### Films with (010) faces that contain tellurium and their ionisation energy, surface energy, electron affinity and band gap

Below are 12 films with (010) faces that contain tellurium with their ionisation energy, surface energy, electron affinity and band gap. The values come from calculations with LDA, run in VASP.

```
crystal           crystal structure    film  ionisation energy (eV)  surface energy (J/m²)  electron affinity (eV)  band gap (eV)
Bi3SbTe4S2(010)                  Cm   8.5 Å                   4.817                   0.51                   4.446            0.4
Zn3Hg2Te4Se(010)               Imm2   4.3 Å                   5.048                   0.31                   3.943            1.1
Ga2Te3(010)                      Cc  14.2 Å                   5.065                   0.45                   4.641            0.4
BiSb3Te4S2(010)                  Cm   4.2 Å                   4.892                   0.33                   3.863            1.0
Sb4Te3Se3(010)                   Cm   4.1 Å                   5.002                   0.32                   3.813            1.2
Ge5Te4S(010)                     Cm   4.1 Å                   4.708                   0.36                   4.247            0.5
Pt2TeSeS2(010)                   Cm   3.8 Å                   5.020                   0.81                   4.579            0.4
Sb4Te3S3(010)                  C2/m   8.1 Å                   5.066                   0.40                   4.302            0.8
Bi3SbTe5Se(010)                  Cm   4.3 Å                   4.808                   0.39                   3.839            1.0
GeSnTe2(010)                     Cm   6.4 Å                   4.688                   0.51                   4.456            0.2
Zn2CdHg2Te5(010)                 Cm   4.4 Å                   5.323                   0.29                   3.597            1.7
ZnCd2Hg3Te6(010)                 Cm  20.2 Å                   5.098                   0.28                   4.548            0.5
```

Crystals with a larger band gap mostly have a lower surface energy. BiSb3Te4S2(010) is an exception. Its band gap is larger than that of ZnCd2Hg3Te6(010) (1.0 eV against 0.5 eV). But its surface energy is higher: 0.33 J/m² against 0.28 J/m².